### Indium vacancies, calculated defect formation energy, outward shift of the neighbours and maximum shift of a host atom

The defect formation energy, outward shift of the neighbours and maximum shift of a host atom of 9 indium vacancies were calculated with PBEsol in the unnamed plane-wave code and are listed below.

```
crystal        crystal structure                                                                   defect  defect formation energy (eV)  mean outward shift of neighbours (Å)  max. shift of a host atom (Å)
LiInTe2                    I-42d                                             In vacancy, cell of 31 atoms                          2.75                                −0.509                           2.56
GaInTeSe                       –                                      In vacancy, sheet, cell of 35 atoms                          2.00                                −0.832                           1.28
GaInTe2                        –                                      In vacancy, sheet, cell of 35 atoms                          2.49                                −0.285                           0.51
Ga3In4As7                    R3m                               In vacancy (site 3 of 4), cell of 41 atoms                          2.84                                −0.443                           0.45
Ga2InAs3                      Cm  In vacancy, +0.8% biaxial strain in the (10-10) plane, cell of 23 atoms                          2.68                                −0.321                           0.42
In2O3                       Pbca                               In vacancy (site 1 of 2), cell of 39 atoms                          4.86                                 0.174                           0.27
AlIn5N6                     P3m1                               In vacancy (site 1 of 5), cell of 35 atoms                          6.59                                 0.190                           0.26
Y3ScAl4In4N12               P3m1                               In vacancy (site 1 of 2), cell of 23 atoms                          4.77                                 0.106                           0.22
Al3In                     I4/mmm                                             In vacancy, cell of 35 atoms                          0.45                                −0.121                           0.22
```

- The largest outward shift of the neighbours belongs to the In vacancy in AlIn5N6, at 0.190 Å. The smallest belongs to the In vacancy in GaInTeSe, at −0.832 Å.
- The outward shift of the neighbours tends to be smaller where the maximum shift of a host atom is larger.
- This does not hold for the In vacancy in In2O3 and the In vacancy in Al3In. The maximum shift of a host atom of the In vacancy in In2O3, 0.27 Å, exceeds the 0.22 Å of the In vacancy in Al3In, but the outward shift of the neighbours of the In vacancy in In2O3 is larger: 0.174 Å against −0.121 Å.
- The 3 crystals that contain tellurium have a mean outward shift of the neighbours of −0.542 Å, the others one of −0.069 Å.

Each defect is neutral, and any atom added or removed is exchanged with its pure element.